The table lists band gap and ionisation energy for 9 films that contain silicon. All values were calculated with RPBE in VASP 6.6.1. The structures used here come from an earlier relaxation with PBE.

| crystal | crystal structure | film | band gap (eV) | ionisation energy (eV) |
|---|---|---|---|---|
| SiGe(110) | zinc blende | 11.9 Å, H-capped | 1.10 | 4.48 |
| Si3Ge(010) | P2_1/m | 7.8 Å, H-capped | 1.72 | 4.82 |
| SiGe5(11-20) | P3m1 | 4.0 Å, H-capped | 1.95 | 4.91 |
| Si3N4(0001) | P6_3/m | 7.3 Å | 1.89 | 5.64 |
| HfSiO4(110) | F-43m | 8.7 Å | 0.65 | 5.80 |
| BeSiN2(110) | I-42d | 8.6 Å | 2.70 | 6.05 |
| SiGeO4(001) | P2/c | 9.3 Å | 3.19 | 7.32 |
| TiSiO4(110) | I4_1md | 8.8 Å | 2.32 | 7.63 |
| SiO2(110) | rutile | 6.0 Å | 4.01 | 8.01 |

The band gap and the ionisation energy tend to rise together in this table. Compare Si3Ge(010) with HfSiO4(110). The band gap of Si3Ge(010) is larger: 1.72 eV against 0.65 eV. The ionisation energy of Si3Ge(010) is lower: 4.82 eV against 5.80 eV. At 4.01 eV, SiO2(110) has the largest band gap in the table. At the other end stands HfSiO4(110), with 0.65 eV.